## Outward shift of the neighbours, maximum shift of a host atom and density of states near the Fermi level of point defects in crystals that contain titanium from calculation

The outward shift of the neighbours, maximum shift of a host atom and density of states near the Fermi level shown in the table for 10 point defects in crystals that contain titanium are not measured but computed, using r2SCAN as implemented in VASP 6.6.1.

| crystal | crystal structure | defect | mean outward shift of neighbours (Å) | max. shift of a host atom (Å) | DOS within 0.4 eV of the Fermi level (states/eV per atom) |
|---|---|---|---|---|---|
| HfTi2TaSi8 | Pm | Hf-on-Ti antisite (site 2 of 2), cell of 24 atoms | 0.0 | 0.06 | 0.3 |
| Zr2Ti2CN3 | R3m | N vacancy (next to 3 Ti and 3 Zr), cell of 31 atoms | 0.1 | 0.10 | 0.3 |
| TiRu | CsCl type | Ti vacancy, cell of 31 atoms | 0.0 | 0.08 | 0.3 |
| HfTi5N6 | P2/m | Ti vacancy (site 3 of 3), cell of 23 atoms | 0.1 | 0.12 | 0.4 |
| HfTiCO | R3m | Ti-on-Hf antisite, cell of 28 atoms | 0.0 | 0.03 | 0.4 |
| HfTi3N4 | R-3m | Ti vacancy (site 2 of 2), cell of 31 atoms | 0.1 | 0.09 | 0.4 |
| TiNbAlC | P-3m1 | Nb vacancy, cell of 31 atoms | 0.0 | 0.06 | 0.4 |
| TiS | WC type | Ti-on-S antisite, cell of 36 atoms | 0.1 | 0.19 | 0.4 |
| Ti3NbO8 | Cmmm | O vacancy (site 2 of 3), cell of 23 atoms | 0.3 | 0.40 | 0.5 |
| Zr3Ti2Si3 | P6_3/mcm | Zr vacancy, cell of 31 atoms | 0.0 | 0.05 | 0.6 |

The two ends of the table in maximum shift of a host atom are the O vacancy in Ti3NbO8, with 0.40 Å, and the Ti-on-Hf antisite in HfTiCO, with 0.03 Å, the former having the largest maximum shift of a host atom and the latter the smallest maximum shift of a host atom. The table suggests that the maximum shift of a host atom follows the outward shift of the neighbours in the same direction, so that a larger outward shift of the neighbours generally goes along with a larger maximum shift of a host atom.